## Comparison of volume per atom, density and formation energy across crystals that contain nickel

Listed below are the volume per atom, density and formation energy of 12 crystals that contain nickel. None of the values is taken from experiment: each was calculated with PBEsol, with VASP used for the runs.

\begin{tabular}{lrrrr}
\hline
crystal & structure & volume per atom (Å³) & density (g/cm³) & formation energy (eV/atom) \\
\hline
NiMo2 & I4/mmm & 13.91 & 9.97 & 0.2149 \\
In2Ni2CuAg & Amm2 & 16.98 & 8.45 & 0.0026 \\
Ga4NiCu4Au & P4mm & 13.51 & 9.69 & -0.0500 \\
Fe3Ni2Pt & Cmmm & 11.68 & 11.37 & -0.1106 \\
Sc2V2NiAu & P4/mmm & 15.81 & 7.83 & -0.1469 \\
In2Ni & I4/mcm & 18.09 & 8.82 & -0.1585 \\
In2Ni3Sn & P-6m2 & 16.77 & 8.65 & -0.2714 \\
Al4Ni15 & P4/mmm & 11.13 & 7.76 & -0.2810 \\
GaNi6Si2 & P-62m & 10.91 & 8.09 & -0.5117 \\
Al6Ni4CuPt & Pm & 12.36 & 7.34 & -0.6601 \\
ZnNi2O4 & Imma & 9.72 & 6.02 & -1.0544 \\
TiNi2SnO6 & R3 & 10.42 & 6.06 & -1.6877 \\
\hline
\end{tabular}

The largest volume per atom in the table is found for In2Ni, at 18.09 Å³, and the smallest volume per atom for ZnNi2O4, at 9.72 Å³. If the crystals are compared pairwise, the one with the higher formation energy mostly also has the larger volume per atom. If NiMo2 is compared with In2Ni, the tendency is seen to be reversed. The formation energy of NiMo2 (0.2149 eV/atom) is higher than that of In2Ni (-0.1585 eV/atom), whereas its volume per atom (13.91 Å³) is smaller than that of In2Ni (18.09 Å³). A mean volume per atom of 17.28 Å³ is obtained for the 3 crystals that contain indium, and one of 12.16 Å³ for the rest.